Using the unnamed code and PBE+D3(BJ), we obtained the minimum optical phonon frequency and band gap of 8 crystals of space group P6_3mc, listed in the table that follows.

| crystal | min. optical phonon at Γ (cm⁻¹) | band gap (eV) |
|---|---|---|
| NbSeS | 19 | 0.0 |
| ReTeS | 24 | 0.0 |
| GaSe | 13 | 0.8 |
| TiTeS | 21 | 0.0 |
| WPI | 42 | 0.0 |
| SnS2 | 29 | 1.1 |
| ZnIn2S4 | 18 | 0.3 |
| WTeSe | 28 | 0.7 |

The minimum optical phonon frequency and the band gap do not appear to be related in any systematic way here.